Calculations with PBEsol in GPAW 26.7.0 gave the density of states near the Fermi level, maximum atomic spin moment and mean nearest-neighbour distance of 7 single layers that contain chlorine. The table shows the results.

| crystal | DOS within 0.2 eV of the Fermi level (states/eV per atom) | max. spin moment of an atom (μB) | mean nearest-neighbour distance (Å) |
|---|---|---|---|
| IrRuCl6 | 0.9 | 0.64 | 2.334 |
| Fe2PCl | 0.7 | 2.16 | 2.312 |
| Fe2SbCl | 0.4 | 2.38 | 2.463 |
| CuBrCl | 1.1 | 0.47 | 2.448 |
| FeCuCl4 | 0.5 | 3.61 | 2.374 |
| Fe2BiCl | 0.5 | 2.46 | 2.492 |
| Fe2AsCl | 0.4 | 2.30 | 2.413 |

The maximum atomic spin moment ranges from 0.47 μB for CuBrCl to 3.61 μB for FeCuCl4. In most cases, a larger maximum atomic spin moment comes with a lower density of states near the Fermi level. FeCuCl4 and Fe2SbCl break the pattern. The maximum atomic spin moment is 3.61 μB for FeCuCl4 and 2.38 μB for Fe2SbCl. The density of states near the Fermi level is 0.5 states/eV per atom for FeCuCl4 and 0.4 states/eV per atom for Fe2SbCl, so that of FeCuCl4 is higher.